# Crystals of space group Pn-3m and their calculated band gaps

This table reports calculated band gaps for 8 crystals of space group Pn-3m. The calculations were made with PBE in FLEUR. The crystal structures were relaxed beforehand with a different method, PBEsol. The mean atomic mass is fixed by the formula of each crystal and is therefore not a calculated result. Band gaps calculated with PBE are usually smaller than measured ones.

```
crystal,mean atomic mass (u),band gap (eV)
Mg3P2,27.0,1.09
NaLi3O2,12.6,3.89
Cu3Sb2,86.8,0.00
Zn3Sb2,87.9,0.00
Mg3As2,44.6,0.66
Cd3Sb2,116.2,0.00
Cu2Se,68.7,1.71
Hg3Sb2,169.1,0.00
```

A higher mean atomic mass usually goes with a smaller band gap in this table. Cu2Se does not fit this tendency: its mean atomic mass is higher than that of Mg3P2 (68.7 u against 27.0 u), yet its band gap is larger (1.71 eV against 1.09 eV). Of the crystals in the table, 4 contain antimony. Their mean band gap is 0.00 eV, compared with 1.84 eV for the remaining ones.